Listed here are the work function and density of states near the Fermi level of 11 films that contain germanium. All values were obtained from PBEsol calculations run in VASP.

```
crystal           crystal structure                     film  work function (eV)  DOS within 0.2 eV of the Fermi level (states/eV per atom)
Ca2AgGe(010)                   Amm2                    5.8 Å                3.10                                                      0.692
TiSiGe(001)                    C2/c                    6.5 Å                4.01                                                      0.954
TiTaSi2Ge2(100)                  C2                    8.5 Å                4.35                                                      0.620
PdIrGe2(010)                 Pmc2_1                    6.2 Å                4.46                                                      0.317
TaSiGe(001)                      C2                   20.0 Å                4.46                                                      0.482
WGe2(110)                    I4/mmm                   14.0 Å                4.46                                                      0.592
Al3Au4Ge(001)                     –  12 Å, Ge at the surface                4.51                                                      0.315
TaPdMoSi2Ge(100)                  –   8 Å, Pd at the surface                4.53                                                      0.711
Al2Pt3Ge(001)                     –   7 Å, Ge at the surface                4.68                                                      0.380
Ta7Ge2C5(11-20)                   –  11 Å, Ge at the surface                4.83                                                      0.768
NiIrSiGe(110)                  Pmm2                    4.5 Å                5.01                                                      0.647
```

No consistent tendency linking density of states near the Fermi level to work function can be made out from these data. The largest work function in the table is found for NiIrSiGe(110) (5.01 eV), and the smallest work function for Ca2AgGe(010) (3.10 eV).